**Density of states near the Fermi level and formation energy across a set of crystals of space group R3m that contain carbon**

Using Quantum ESPRESSO with PBEsol, the density of states near the Fermi level and formation energy were calculated for 9 crystals of space group R3m that contain carbon, and the results are collected in the table below.

```
crystal,DOS within 0.2 eV of the Fermi level (states/eV per atom),formation energy (eV/atom)
Y2Hf3PC4,0.28,-0.81
HfTaVC2,0.39,-0.62
Sc2Hf3C4O,0.18,-1.28
Zr2Ge3Sn2C,0.42,0.26
Hf4VCN4,0.43,-1.60
Zr2Ti2MoC5,0.26,-0.72
Ag2Sn2C3,0.25,1.18
Hf2Ti2CN3,0.34,-1.71
Ta2Nb2VC5,0.38,-0.61
```

Looking at the density of states near the Fermi level, the two ends of the range are Hf4VCN4 with 0.43 states/eV per atom and Sc2Hf3C4O with 0.18 states/eV per atom. The density of states near the Fermi level and the formation energy do not seem to be related in any clear way for these crystals. If the table is split, the 3 crystals that contain vanadium give a mean density of states near the Fermi level of 0.40 states/eV per atom, and the remaining crystals give 0.29 states/eV per atom.